# Density and mean nearest-neighbour distance of crystals that contain nickel

Using UPET with PET-OMat-S, we calculated the density and mean nearest-neighbour distance of 11 crystals that contain nickel. The table summarises these values.

```
crystal             density (g/cm³)  mean nearest-neighbour distance (Å)
NiPtRu2 (Pmmm)                13.95                                2.546
Co4NiPt3B4 (Amm2)             12.45                                2.133
NiCuAuSn (F-43m)              11.53                                2.736
In2NiAg3 (Pm)                  9.40                                2.822
Ni3Ge (P6_3/mmc)               9.08                                2.511
MnCoNi (P3m1)                  8.98                                2.431
FeNi2 (Cmmm)                   8.65                                2.491
In2Ni3Sb2 (Cm)                 8.46                                2.591
Zr2NiPd (P4/mmm)               8.21                                2.813
NdNi2Ge2 (I4/mmm)              7.98                                2.542
Al8Ni5Cu2Ir (Cmmm)             6.85                                2.518
```

The mean nearest-neighbour distance does not follow the density in any clear way across this table.